### Maximum atomic spin moment and degree of spin polarisation near the Fermi level: values for crystals of space group R-3m

Listed here are 6 crystals of space group R-3m with their maximum atomic spin moment and degree of spin polarisation near the Fermi level. The values were calculated with revPBE, using FLEUR. The calculations start from structures relaxed beforehand with PBEsol.

| crystal | max. spin moment of an atom (μB) | degree of spin polarisation (%) |
|---|---|---|
| FePd | 2.92 | 67.2 |
| FeCu | 2.31 | 39.5 |
| CoPd | 1.95 | 74.2 |
| LiNiO2 | 0.79 | 100.0 |
| TiTaO4 | 0.76 | 95.5 |
| TiNbO4 | 0.45 | 97.5 |

- A larger maximum atomic spin moment generally goes with a lower degree of spin polarisation near the Fermi level in this table, with some exceptions.
- Compared with FeCu, FePd has the larger maximum atomic spin moment (2.92 μB against 2.31 μB) and yet the higher degree of spin polarisation near the Fermi level (67.2 % against 39.5 %).
- The degree of spin polarisation near the Fermi level ranges from 39.5 % for FeCu to 100.0 % for LiNiO2.
- Among the entries, 3 crystals contain oxygen. Their mean degree of spin polarisation near the Fermi level is 97.7 %, while that of the others is 60.3 %.